Calculations with PBEsol in VASP gave the shear modulus, elastic constant C33, longitudinal speed of sound and mean nearest-neighbour distance of 13 crystals of space group P-4m2, which are collected in the table below.

| crystal | shear modulus (GPa) | C33 (GPa) | longitudinal speed of sound (km/s) | mean nearest-neighbour distance (Å) |
|---|---|---|---|---|
| Cd4Te3Se | 14.49 | 53.93 | 3.308 | 2.75 |
| Cd4TeS3 | 15.93 | 64.69 | 3.848 | 2.57 |
| ZnCd3Te4 | 16.08 | 57.58 | 3.345 | 2.75 |
| In2BiP | 17.83 | 66.93 | 3.373 | 2.67 |
| MgZnSe2 | 19.70 | 73.71 | 4.394 | 2.48 |
| LiAl3As2Se2 | 24.76 | 68.31 | 4.862 | 2.45 |
| AlGa3Sb4 | 30.66 | 80.70 | 4.233 | 2.65 |
| Al2Ga2Sb3P | 32.43 | 91.09 | 4.701 | 2.57 |
| Ga3AlAs4 | 42.24 | 108.31 | 5.091 | 2.45 |
| NbSiC2 | 45.65 | 317.98 | 7.248 | 1.96 |
| Ga2PN | 66.17 | 173.19 | 6.436 | 2.10 |
| WSiC2 | 70.07 | 359.37 | 6.153 | 1.94 |
| B2AsP | 143.75 | 308.81 | 9.065 | 2.00 |

- The highest shear modulus in the table was that of B2AsP (143.75 GPa), and the lowest was that of Cd4Te3Se (14.49 GPa).
- The table showed a tendency for the elastic constant C33 to be higher in crystals where the shear modulus was higher.
- One exception was ZnCd3Te4, whose shear modulus of 16.08 GPa was higher than the 15.93 GPa of Cd4TeS3, while its elastic constant C33, 57.58 GPa, was lower than that of Cd4TeS3, 64.69 GPa.
- Averaged over the 3 crystals that contain arsenic, the shear modulus was 70.25 GPa, and over the remaining ones 32.90 GPa.